In this section we turn to 11 crystals of 5 elements, whose band gap and effective electron mass were calculated with WC using GPAW and are set out in the table below. It should be said that the structures were not relaxed in these calculations but had been relaxed beforehand with PBE. The mean atomic mass in the table is not a result of the calculations but follows directly from the chemical formula.

```
crystal         structure  band gap (eV)  mean atomic mass (u)  electron mass (mₑ)
Al5GaIn6As2P10         P1            1.0                  56.4                0.10
AlGa2In3AsP5           P1            0.6                  61.7                0.07
Ag10P2S8I3Cl           Cm            1.1                  75.6                0.19
Al2GaIn3As4P2          C2            0.4                  69.1                0.04
Sc2GaInCd2O8         C2/m            1.7                  44.8                0.25
Ag10P2S8ICl3           Cm            1.1                  67.9                0.21
LiZrTiBiO6             Cm            2.9                  45.1                2.27
Na2LiGa3Se3S3        P31c            0.9                  49.6                0.42
Al3GaB2AsP5            Cm            0.7                  33.5                0.31
LiTaNbAgO6             C2            2.3                  48.5                1.14
SrZrSnPbO6            I-4            3.2                  60.1                0.42
```

- Of the crystals listed, SrZrSnPbO6 has the largest band gap, 3.2 eV, and Al2GaIn3As4P2 the smallest, at 0.4 eV.
- The band gap broadly follows the effective electron mass, so that crystals whose effective electron mass is larger tend to have a band gap that is larger too.
- The tendency does not hold everywhere. Compared with Ag10P2S8I3Cl, Al3GaB2AsP5 has the larger effective electron mass (0.31 mₑ against 0.19 mₑ) but a band gap that is smaller, 0.7 eV against 1.1 eV.
- Na2LiGa3Se3S3 and Sc2GaInCd2O8 form another such case. The effective electron mass of Na2LiGa3Se3S3 (0.42 mₑ) is larger than that of Sc2GaInCd2O8 (0.25 mₑ), and still the band gap of Na2LiGa3Se3S3 is smaller, at 0.9 eV compared with 1.7 eV.